## Worked example: elastic constant C44, density, Young's modulus and maximum zone-centre phonon frequency without LO shift of crystals that contain molybdenum

The following table collects the elastic constant C44, density, Young's modulus and maximum zone-centre phonon frequency without LO shift for 11 crystals that contain molybdenum. Every entry comes from a calculation with PET-MAD-S 1.6 in UPET.

| crystal | structure | C44 (GPa) | density (g/cm³) | Young's modulus (GPa) | max. phonon at Γ, no LO shift (cm⁻¹) |
|---|---|---|---|---|---|
| HfW2MoN4 | P3m1 | 242.52 | 13.88 | 463.59 | 585.4 |
| Ti3Mo3C2N4 | P3m1 | 205.42 | 6.99 | 430.40 | 625.3 |
| Hf3Mo3C2N4 | P3m1 | 181.98 | 11.12 | 401.05 | 609.0 |
| Zr3Mo3C2N4 | P3m1 | 164.37 | 7.72 | 377.52 | 623.9 |
| NbV2Mo2C5 | I4/mmm | 100.68 | 7.36 | 351.40 | 654.2 |
| MoTeO6 | P4mm | 65.42 | 4.84 | 280.21 | 972.1 |
| Ba2TiMoO6 | P4/mmm | 104.80 | 6.59 | 259.19 | 531.0 |
| NbWMo2 | Heusler | 91.81 | 11.95 | 244.68 | 209.1 |
| TaMo2 | P-3m1 | 87.48 | 12.57 | 215.76 | 190.6 |
| Ti2RuMo | P4/mmm | 51.50 | 7.99 | 175.08 | 322.6 |
| TaMoC2 | R3m | 48.51 | 9.34 | 113.24 | 614.2 |

There is a clear tendency here: where the elastic constant C44 is higher, the Young's modulus is usually higher too. Compare NbWMo2 and MoTeO6. NbWMo2 has the higher elastic constant C44, 91.81 GPa against 65.42 GPa. But its Young's modulus, 244.68 GPa, is lower than the 280.21 GPa of MoTeO6.